**Calculated gap between filled and empty levels and maximum atomic spin moment of point defects in crystals that contain oxygen**

Below are the gap between filled and empty levels and maximum atomic spin moment of 10 point defects in crystals that contain oxygen. All values come from calculations with vdW-DF-cx in SIESTA 5.4.2. The crystal structures had been relaxed with HSE06 before these calculations.

```
crystal   crystal structure                      defect  gap between filled and empty levels (eV)  max. spin moment of an atom (μB)
TiO2               I4_1/amd   Y-doped, cell of 54 atoms                                     0.053                               0.2
Ti3Pb2O8               C2/m  Ga-doped, cell of 26 atoms                                     0.110                               0.5
CaV2O5                 Pmmn   N-doped, cell of 32 atoms                                     0.114                               0.9
HfO2               P4_2/nmc                     6.25% V                                     0.146                               0.9
LuVO4              I4_1/amd                     12.5% P                                     0.304                               0.7
Li2O                   Pnma   P-doped, cell of 48 atoms                                     0.364                               0.5
ZrO2               P4_2/nmc  Au-doped, cell of 48 atoms                                     0.371                               0.3
Si3Bi2O9             P6_3/m  Ti-doped, cell of 28 atoms                                     0.534                               0.9
YGaO3                  Pnma   P-doped, cell of 40 atoms                                     0.737                               0.5
GeO2               P4_12_12   P-doped, cell of 24 atoms                                     1.113                               0.8
```

The maximum atomic spin moment gives no clear indication of the gap between filled and empty levels here.